## Crystals of two elements compared by minimum direct gaps

Using VASP at the r2SCAN+rVV10 level, we computed the minimum direct gaps of 11 crystals of two elements. The table collects these results. The structures used here were not relaxed with the same method: they had been relaxed with r2SCAN beforehand. The column with the mean atomic mass comes straight from the formula, not from the calculations.

| crystal | minimum direct gap (eV) | mean atomic mass (u) |
|---|---|---|
| SiO2 (I-42d) | 6.4 | 20.0 |
| HfO2 (Pca2_1) | 5.1 | 70.2 |
| ZrO2 (Pbcn) | 4.8 | 41.1 |
| ZrO2 (P2_1/c) | 4.2 | 41.1 |
| HfO2 (Pnma) | 3.9 | 70.2 |
| ZnO2 (Pa-3) | 2.9 | 32.5 |
| Bi2O3 (P2_1/c) | 2.9 | 93.2 |
| BP (R-3m) | 2.8 | 20.9 |
| CdO2 (Pa-3) | 1.9 | 48.1 |
| Sr3P4 (Fdd2) | 1.2 | 55.3 |
| FeAs2 (Pnnm) | 0.7 | 68.6 |

Of the crystals in the table, SiO2 has the largest minimum direct gap, 6.4 eV, and FeAs2 has the smallest, 0.7 eV. Knowing the mean atomic mass of a crystal here tells us little about its minimum direct gap.